# Crystals that contain gallium: band gaps

Using GPAW 26.7.0 and SCAN, the band gaps were calculated for 16 crystals that contain gallium, as listed in the table below. Each crystal structure had first been relaxed with r2SCAN+D3(BJ), and these calculations build on that. The mean atomic mass needs no calculation, since the formula alone fixes it.

| crystal | structure | band gap (eV) | mean atomic mass (u) |
|---|---|---|---|
| GaSe | P6_3mc | 1.37 | 74 |
| Ga2TeSe | P6_3mc | 0.82 | 87 |
| Ga2In6Te3Se5 | Pm | 0.46 | 100 |
| GaTe | NiAs type | 0.00 | 99 |
| Ga2TeS | R3m | 0.92 | 75 |
| Ga3InS4 | P3m1 | 1.70 | 57 |
| GaInS2 | P3m1 | 1.37 | 62 |
| NbGaTe2Se2 | P-6m2 | 0.00 | 96 |
| GaTeCl | Pnnm | 2.49 | 78 |
| Ga4Se3S | P3m1 | 1.37 | 68 |
| GaIn3Te2S2 | P3m1 | 0.76 | 92 |
| Ga3InSe4 | P3m1 | 1.04 | 80 |
| GaInS2 | R3m | 1.37 | 62 |
| GaTlS2 | P3m1 | 0.66 | 85 |
| Ga3InTe4 | P3m1 | 0.57 | 104 |
| GaIn3TeSeS2 | P3m1 | 0.89 | 86 |

The band gap mostly falls as the mean atomic mass rises. GaTeCl and GaInS2 (P3m1) go against this: GaTeCl has a mean atomic mass of 78 u and GaInS2 (P3m1) one of 62 u, but the band gap is 2.49 eV for GaTeCl and 1.37 eV for GaInS2 (P3m1), so that of GaTeCl is larger. Calculations of this type leave open whether every one of these crystals can be made, and some have only ever existed on paper.